Here are 13 crystals of three elements with their elastic constant C33, elastic constant C12 and Young's modulus. The values come from PET-OMAD-S calculations run in UPET 0.3.1.

| crystal | structure | C33 (GPa) | C12 (GPa) | Young's modulus (GPa) |
|---|---|---|---|---|
| KBrO3 | R3m | 19 | 14 | 34.1 |
| CdCN2 | I-42d | 150 | 37 | 30.8 |
| Zn2CdS3 | I-4m2 | 95 | 35 | 71.6 |
| HgZnTe2 | P-4m2 | 57 | 24 | 44.1 |
| Li2CuSb | P6_3/mmc | 73 | 44 | 72.4 |
| CaFe2As2 | I4/mmm | 123 | 58 | 153.0 |
| Cu2HgI4 | P-42m | 27 | 20 | 24.2 |
| GaInAs2 | P-4m2 | 85 | 24 | 75.0 |
| Co2PF | R-3m | 431 | 124 | 100.8 |
| Ba3Mo2O7 | I4/mmm | 214 | 92 | 166.6 |
| TiVC2 | P4/mmm | 562 | 176 | 419.1 |
| CuInS2 | R-3m | 218 | 35 | 31.0 |
| Cd4Te3Se | P-4m2 | 52 | 25 | 37.1 |

At the top end for elastic constant C33 is TiVC2 with 562 GPa. At the bottom is KBrO3 with 19 GPa. Crystals with a higher elastic constant C33 mostly have a higher elastic constant C12 as well, though not in every case. It doesn't hold for CuInS2 and CaFe2As2. With 218 GPa against 123 GPa, CuInS2 has the higher elastic constant C33 of the two, yet its elastic constant C12 (35 GPa) is lower than that of CaFe2As2 (58 GPa). Zn2CdS3 also goes against the trend when compared with Li2CuSb. Its elastic constant C33 is higher at 95 GPa against 73 GPa, while its elastic constant C12 is lower at 35 GPa against 44 GPa.